Energy above the bulk, band gap and effective electron mass of sheets that contain indium, calculated values

The table below lists the energy above the bulk, band gap and effective electron mass of 10 sheets that contain indium. I calculated all values with PBE+D3(BJ) in GPAW.

```
crystal	form	energy above the bulk (J/m²)	band gap (eV)	electron mass (mₑ)
In2TeSe	3 layers	0.3	0.54	0.133
Ga5InSe4S2	single layer	0.3	2.03	0.182
YInSe2S	single layer	0.3	1.60	0.470
GaIn5Se5S	2 layers	0.3	1.17	0.161
GaIn3Te4	single layer	0.3	1.48	0.192
GaInTe2	3 layers	0.3	0.53	0.275
Ga2InSe2S	2 layers	0.3	1.44	0.169
GaInS2	single layer	0.3	2.01	0.223
In4TeSeS2	2 layers	0.3	1.10	0.181
Ga3InSe4	single layer	0.3	1.84	0.162
```

In this table YInSe2S has the largest effective electron mass, 0.470 mₑ, and In2TeSe the smallest, 0.133 mₑ. Sorting the crystals by band gap does not bring their effective electron mass into any recognisable order.